**Defect formation energy, outward shift of the neighbours and maximum shift of a host atom for a set of point defects in crystals that contain tin**

The entries in the table are the defect formation energy, outward shift of the neighbours and maximum shift of a host atom of 16 point defects in crystals that contain tin, computed with PET-MAD-S 1.6 in UPET.

```
crystal      crystal structure                                                                                           defect  defect formation energy (eV)  mean outward shift of neighbours (Å)  max. shift of a host atom (Å)
SiGeSn2                   P3m1  Sn vacancy (next to 1 Ge and 3 Si), −0.75% biaxial strain in the (0001) plane, cell of 35 atoms                          2.23                                 -0.76                          2.455
Si5GeSnPb                   Cm                                                                     Sn vacancy, cell of 31 atoms                          1.71                                 -0.48                          1.343
Si3Ge5Sn2                 Imm2                                                       Ge vacancy (site 2 of 3), cell of 29 atoms                          2.22                                 -0.43                          1.299
Si2Sn                     Imm2                                             Si vacancy (next to 1 Si and 3 Sn), cell of 29 atoms                          2.26                                 -0.31                          0.439
MgCu4Sn                  F-43m                                                                     Sn vacancy, cell of 23 atoms                          1.70                                 -0.06                          0.401
Si2GeSn                  P-4m2                                                                     Ge vacancy, cell of 31 atoms                          3.45                                 -0.36                          0.399
Si4Sn3C3                   R3m                                                C-on-Si antisite (next to 4 Si), cell of 30 atoms                         -0.18                                 -0.35                          0.382
InAg5SnSb                 Pmm2                                                              Sb-on-In antisite, cell of 32 atoms                          0.55                                  0.08                          0.368
Si6GeSnC6                  R3m                                                        C vacancy (site 5 of 6), cell of 41 atoms                          3.43                                  0.14                          0.361
CdSn3Se4                  R-3m                                                Se-on-Sn antisite (site 2 of 2), cell of 32 atoms                          1.64                                  0.03                          0.343
Ge3SnTe2Se2                 Pm                                                Te-on-Se antisite (3-fold site), cell of 32 atoms                          0.40                                  0.10                          0.334
SnPb4Te3S2                R-3m                                                S-on-Pb antisite (next to 6 Te), cell of 30 atoms                          1.97                                 -0.02                          0.328
CdSnAs2                  I-42d                                                                     Cd vacancy, cell of 31 atoms                          2.22                                 -0.30                          0.312
Cu2AgSn                   Cmcm                                                                     Sn vacancy, cell of 31 atoms                          1.22                                 -0.08                          0.267
Si5Ge7Sn2                 Imm2                                                Sn-on-Si antisite (site 1 of 3), cell of 28 atoms                          0.19                                  0.18                          0.208
Cu2ZnSnS4                  I-4                                                                     Sn vacancy, cell of 31 atoms                          3.51                                 -0.05                          0.148
```

The largest outward shift of the neighbours in the table belongs to the Sn-on-Si antisite in Si5Ge7Sn2 (0.18 Å), the smallest to the Sn vacancy in SiGeSn2 (-0.76 Å). The maximum shift of a host atom and the outward shift of the neighbours run roughly against each other: a larger maximum shift of a host atom usually comes with a smaller outward shift of the neighbours.

The Sb-on-In antisite in InAg5SnSb and the Cd vacancy in CdSnAs2 show that the rule can fail. The maximum shift of a host atom is larger for the Sb-on-In antisite in InAg5SnSb (0.368 Å) than for the Cd vacancy in CdSnAs2 (0.312 Å), whereas the outward shift of the neighbours is larger for the Sb-on-In antisite in InAg5SnSb (0.08 Å) than for the Cd vacancy in CdSnAs2 (-0.30 Å). The mean outward shift of the neighbours is -0.30 Å for the 8 crystals that contain silicon and -0.04 Å for all other crystals in the table. Each defect is neutral, and its energy is given for atoms exchanged with the pure elements.